This entry holds the band gap and elastic constant C33 of 20 crystals of space group P-3m1, as calculated with PBEsol in GPAW 26.7.0.

```
crystal,band gap (eV),C33 (GPa)
CaCd2As2,0.265,88.13
Sc2Se3,1.050,21.67
CdPb2Te2S,0.150,71.27
TiTaN2,0.000,716.01
TaMo2,0.000,353.96
K2AgI3,2.413,28.73
BaSnP2O8,3.441,90.26
KTlBr2,3.030,31.19
CdAg2S2,0.000,107.93
InCu2Au,0.000,199.05
KTlCl2,3.503,38.64
CaAg2S2,0.753,104.18
K2AgBr3,2.383,32.55
SnPb2S3,0.000,85.82
CaCu2Se2,0.662,120.93
PdPtSe2,0.000,199.73
Sn6SeS5,0.000,84.91
Zn3TeSe2,0.000,125.10
BaLi2S2,2.628,89.70
KTlI2,2.762,23.66
```

Crystals with a higher elastic constant C33 tend to have a smaller band gap, though not in every case. For CaCu2Se2 and Sn6SeS5 the order is different: CaCu2Se2 has the higher elastic constant C33 (120.93 GPa versus 84.91 GPa), while its band gap (0.662 eV) is larger than that of Sn6SeS5 (0.000 eV).